# Point defects in crystals that contain oxygen: gap between filled and empty levels and maximum atomic spin moment

The table that follows gathers 11 point defects in crystals that contain oxygen together with their gap between filled and empty levels and maximum atomic spin moment. The values are not measured but calculated, with PBE as implemented in CP2K 2026.2. The atomic positions and cell shapes are those obtained by an earlier relaxation with PBEsol.

```
crystal	crystal structure	defect	gap between filled and empty levels (eV)	max. spin moment of an atom (μB)
NaFeO2	C2/m	Ag-doped, cell of 32 atoms	0.02	4.035
Ba4Ta2O9	P6_3/m	Ba vacancy (site 3 of 3), cell of 29 atoms	0.10	0.253
Mn3O4	I4_1/amd	Sn-doped, cell of 28 atoms	0.00	4.482
ScFeO3	R32	Sc vacancy, cell of 39 atoms	0.59	3.965
Al2GaInO6	R3	Zn-doped, cell of 40 atoms	0.00	0.109
Zr3HfO8	P-4m2	Zr vacancy (site 1 of 2), cell of 47 atoms	0.39	0.740
KLaTi2O6	Pmm2	P-doped, cell of 40 atoms	0.57	0.649
Y2Mn2O7	Fd-3m	Y vacancy, cell of 43 atoms	0.00	2.869
LaYNb2O8	C2	Sn-doped, cell of 24 atoms	0.00	0.266
SiO2	Ima2	12.5% N	0.97	0.819
Mg2ZnO3	I4/mmm	6.67% N, +0.75% biaxial strain in the (001) plane	0.00	0.442
```

I can see no clear relation between maximum atomic spin moment and gap between filled and empty levels in this table.